Calculated density of states near the Fermi level and volume per atom of crystals of four elements

Using CP2K with PBE, the density of states near the Fermi level and volume per atom were calculated for 6 crystals of four elements, and the results are gathered in the table.

| crystal | DOS within 0.2 eV of the Fermi level (states/eV per atom) | volume per atom (Å³) |
|---|---|---|
| Ti2MoCN2 (Imm2) | 0.4 | 9.94 |
| CoPtIr2Si4 (Pm) | 0.3 | 14.05 |
| AlNiPtAs (Pmn2_1) | 0.3 | 15.28 |
| TiPbTeO2 (I4mm) | 0.3 | 18.32 |
| AlInTeC (R3m) | 0.3 | 21.14 |
| SnPbBiSb (R3m) | 0.5 | 35.56 |

At one end of the range sits SnPbBiSb, with a volume per atom of 35.56 Å³. At the other end is Ti2MoCN2, with 9.94 Å³. The volume per atom does not follow the density of states near the Fermi level in any clear way across this set.